The table below lists the formation energy and net spin moment per atom of 14 crystals of space group Immm that contain iron, all calculated with PBE in VASP.

```
crystal	formation energy (eV/atom)	net moment per atom (μB)
FeCo4	0.02	1.824
Fe3Ni2	-0.01	1.800
YFe10W2	-0.01	1.406
YFe10Mo2	-0.01	1.399
LuGa6Fe6	-0.31	0.833
ZrMn2Al6Fe4	-0.36	0.830
HfGa6Fe6	-0.28	0.827
ScAl6Fe6	-0.40	0.761
FePb2O3	-0.96	0.516
Fe2MoB4	-0.40	0.205
Sr3Fe2Ni4P6	-0.80	0.177
Hf3VFe2Si6	-0.65	0.141
Sc3Fe4Ge4	-0.51	0.000
Y3Al7Fe4	-0.34	0.000
```

As a general trend, a crystal with a larger net spin moment per atom tends to have a higher formation energy too. The trend does not hold for FePb2O3 and Y3Al7Fe4. Although the net spin moment per atom of FePb2O3 is larger (0.516 μB against 0.000 μB), its formation energy of -0.96 eV/atom is lower than the -0.34 eV/atom of Y3Al7Fe4.